### Crystals of space group R3c: volume per atom, Poisson's ratio and elastic constant C12

The table lists volume per atom, Poisson's ratio and elastic constant C12 for 8 crystals of space group R3c, calculated with PET-OMAD-S in UPET.

```
crystal  volume per atom (Å³)  Poisson's ratio  C12 (GPa)
LiSbS3                 19.881             0.28         25
In3SbS3                24.541             0.30         25
InBiS3                 24.415             0.37         60
GaInS3                 19.910             0.35         69
AlGaS3                 17.523             0.31         73
AlBiO3                 11.021             0.27        119
AlGaO3                  9.115             0.27        162
ScAlO3                  9.751             0.27        173
```

- Where the elastic constant C12 is higher, the volume per atom is usually smaller.
- InBiS3 and LiSbS3 do not follow this tendency. InBiS3 has the higher elastic constant C12 (60 GPa against 25 GPa), but its volume per atom is larger (24.415 Å³ against 19.881 Å³).
- The mean elastic constant C12 is 50 GPa among the 5 crystals that contain sulfur and 151 GPa among the rest.